For 11 films that contain indium, the ionisation energy and band gap below were calculated with HSE06 in VASP 6.6.1. The geometries come from an earlier relaxation with another method, PBEsol.

| crystal | crystal structure | film | ionisation energy (eV) | band gap (eV) |
|---|---|---|---|---|
| AlInO3(10-10) | P6_3/mmc | 5.6 Å | 7.09 | 3.08 |
| InTlS2(11-20) | R-3m | 3.8 Å | 6.38 | 2.62 |
| Al3In2P5(11-20) | R3m | 4.0 Å | 6.22 | 2.76 |
| Al5InP6(010) | Cm | 5.9 Å | 6.13 | 1.15 |
| Ga2InAs2P(11-20) | P3m1 | 4.0 Å | 5.73 | 2.39 |
| Al5InAs6(010) | Cm | 12.2 Å | 5.71 | 1.61 |
| GaInSbAs(11-20) | P3m1 | 6.5 Å | 5.42 | 1.25 |
| AlIn2Sb2P(010) | Imm2 | 4.4 Å | 4.94 | 1.29 |
| InSb(110) | zinc blende | 9.2 Å | 4.93 | 1.37 |
| ScInSO(11-20) | – | 7 Å, O at the surface | 4.76 | 1.89 |
| InTe(101) | I4/mcm | 8.1 Å | 4.46 | 0.62 |

Of these, AlInO3(10-10) has the largest band gap (3.08 eV) and InTe(101) the smallest band gap (0.62 eV). Where the ionisation energy is higher, the band gap tends to be larger as well. Al5InP6(010) breaks this tendency: its ionisation energy is higher than that of ScInSO(11-20) (6.13 eV against 4.76 eV), yet its band gap is smaller (1.15 eV against 1.89 eV). The 3 crystals that contain antimony have a mean band gap of 1.30 eV, the others one of 2.02 eV. With almost equal ionisation energy, 6.22 eV for Al3In2P5(11-20) and 6.13 eV for Al5InP6(010), the two still differ clearly in band gap, 2.76 eV against 1.15 eV.